This table covers Fermi velocity and mean nearest-neighbour distance for 15 crystals of space group I4/mmm. The numbers come from calculations. They were run in GPAW with PBE.

| crystal | mean Fermi velocity (×10⁵ m/s) | mean nearest-neighbour distance (Å) |
|---|---|---|
| Zr2Ag | 4.1 | 3.033 |
| Hg3W | 3.0 | 2.929 |
| ZrAg2 | 2.2 | 2.915 |
| Al3Ag | 13.3 | 2.886 |
| CuSn2 | 9.5 | 2.886 |
| LiAu3 | 10.7 | 2.847 |
| Ti | 3.0 | 2.827 |
| InPd3 | 6.3 | 2.816 |
| ZrAl3 | 5.9 | 2.800 |
| TaAs2 | 8.7 | 2.783 |
| Al2Cu | 11.5 | 2.648 |
| SrGe2 | 4.8 | 2.605 |
| Co2NiPt | 3.1 | 2.567 |
| Cr2Al | 2.6 | 2.463 |
| MoC2 | 5.4 | 1.671 |

Sort the crystals by mean nearest-neighbour distance. The Fermi velocity then shows no clear order.